This update covers 10 films that contain oxygen, with the ionisation energy and band gap of each calculated with PW91 in GPAW. For the geometry, we relied on structures relaxed earlier with PBE.

| crystal | crystal structure | film | ionisation energy (eV) | band gap (eV) |
|---|---|---|---|---|
| TiSiO4(100) | Cmmm | 15.7 Å | 7.575 | 0.9 |
| SnO2(100) | Pbcn | 7.2 Å | 7.817 | 1.1 |
| Zn3SO2(110) | Cmc2_1 | 15.5 Å | 6.459 | 1.5 |
| Y2O3(0001) | R-3c | 7.6 Å | 4.032 | 2.5 |
| SiGeO4(100) | Cmmm | 12.3 Å | 8.099 | 2.6 |
| Ta2O5(100) | Cmmm | 3.9 Å | 6.804 | 2.8 |
| MgO(001) | rock salt | 4.3 Å | 5.325 | 3.3 |
| SiO2(0001) | P3_121 | 11.0 Å | 8.171 | 3.8 |
| MgBe3O4(010) | Cm | 5.7 Å | 6.070 | 4.0 |
| Al2O3(0001) | R-3c | 8.8 Å | 6.579 | 4.7 |

As far as this table goes, the ionisation energy and the band gap look unrelated.